The values in the table were obtained from PBEsol calculations in the unnamed code and cover the maximum shift of a host atom and outward shift of the neighbours of 14 point defects in crystals that contain antimony.

```
crystal       crystal structure                                                                               defect  max. shift of a host atom (Å)  mean outward shift of neighbours (Å)
Al4In4Sb5As3                R3m                                   As-on-Al antisite (next to 4 Sb), cell of 48 atoms                           0.11                                 0.102
In4SbAs2P                  Cmmm                                                         Sb vacancy, cell of 31 atoms                           0.11                                 0.027
AlGaInSb3                  Imm2                                                  In-on-Ga antisite, cell of 30 atoms                           0.14                                 0.135
In4SbAs3                     Cm                                    Sb-on-As antisite (site 2 of 4), cell of 32 atoms                           0.16                                 0.120
In4SbAsP2                  Pmm2                      P-on-In antisite (next to 1 As, 2 P and 1 Sb), cell of 32 atoms                           0.21                                -0.129
Ca4In4SbAs3                 R3m                                    Sb-on-Ca antisite (site 1 of 2), cell of 24 atoms                           0.24                                 0.013
SnSb2Te4                      –                                           Te-on-Sn antisite, sheet, cell of 28 atoms                           0.24                                 0.037
Bi2Sb4Te9                     –                                    Te vacancy (site 8 of 9), sheet, cell of 29 atoms                           0.35                                -0.105
Al4SbAs3                  P-42m  As vacancy (site 1 of 2), +1.5% biaxial strain in the (001) plane, cell of 63 atoms                           0.43                                -0.301
GaIn2Sb3                   P3m1                                 Sb vacancy (next to 1 Ga and 3 In), cell of 23 atoms                           0.47                                -0.270
In2SbAs                   P-4m2                                                         As vacancy, cell of 31 atoms                           0.61                                -0.414
Al3Ga3SbAs5                P3m1                                 Ga vacancy (next to 3 As and 1 Sb), cell of 47 atoms                           0.63                                -0.315
Al6Sb3AsP2                 Pmm2                                           Sb vacancy (site 3 of 3), cell of 47 atoms                           0.69                                -0.322
Ga8In2Sb5As5                 Cm                                           As vacancy (site 2 of 5), cell of 39 atoms                           0.79                                -0.212
```

Across the table, the maximum shift of a host atom was generally smaller for crystals whose outward shift of the neighbours was larger. The As vacancy in Ga8In2Sb5As5 did not follow this tendency. Its outward shift of the neighbours was larger than that of the As vacancy in In2SbAs (-0.212 Å against -0.414 Å), yet its maximum shift of a host atom was larger, at 0.79 Å against 0.61 Å.